**Calculated band gap and volume per atom for crystals of 5 elements**

For 8 crystals of 5 elements the calculated band gap and volume per atom are given below. The calculations used r2SCAN and were run in VASP 6.6.1. The mean atomic mass is not a calculated result. It follows directly from the formula.

| crystal | band gap (eV) | volume per atom (Å³) | mean atomic mass (u) |
|---|---|---|---|
| Na2InH4ClO4 (P4/nmm) | 4.061 | 13.05 | 22 |
| CsK3P2O6F2 (Pmn2_1) | 5.123 | 17.68 | 32 |
| ZrSiGePbO8 (I-4) | 1.741 | 10.60 | 44 |
| Be2SiSnSbAs3 (P1) | 0.559 | 21.97 | 64 |
| Zr3VRuMoSi3 (Pm) | 0.000 | 16.45 | 67 |
| CsKAgAuCl6 (F-43m) | 0.000 | 26.65 | 69 |
| Cu2HgGeSeS3 (Cm) | 0.230 | 20.70 | 72 |
| MgZn2CdTe2Se2 (Cmm2) | 1.440 | 28.14 | 85 |

Taking the 3 crystals that contain oxygen separately, their mean band gap comes to 3.642 eV, while the others average 0.446 eV. Crystals with a higher mean atomic mass tend to have a smaller band gap, though not in every case. For MgZn2CdTe2Se2 and Zr3VRuMoSi3 the order is different: MgZn2CdTe2Se2 has the higher mean atomic mass (85 u versus 67 u), while its band gap (1.440 eV) is larger than that of Zr3VRuMoSi3 (0.000 eV).